## Calculated values of density, density of states near the Fermi level and volume per atom for a set of crystals that contain ruthenium

Here you will find 7 crystals that contain ruthenium together with their density, density of states near the Fermi level and volume per atom. Every value comes from a PBEsol calculation run in VASP.

```
crystal	structure	density (g/cm³)	DOS within 0.2 eV of the Fermi level (states/eV per atom)	volume per atom (Å³)
Sr2NbRuO6	I4/m	6.250	0.332	12.360
Ti2RuMo2	I4/mmm	8.709	0.481	14.822
HfRuMoN3	I4mm	10.867	0.750	10.633
Al4Ir2Ru2Mo	P3m1	8.747	0.766	16.673
Ti3Ru4	I4/mmm	9.159	1.028	14.190
TiTaCo3Ru3	P4mm	11.586	1.172	12.699
TaCo2Ru2W	Imm2	14.151	1.439	13.393
```

Among the crystals in the table, Al4Ir2Ru2Mo has the largest volume per atom at 16.673 Å³, and HfRuMoN3 has the smallest at 10.633 Å³. If you compare density with volume per atom row by row, no consistent trend shows up. Mean atomic mass in u, divided by volume per atom in Å³, times 1.6605, gives the density in g/cm³.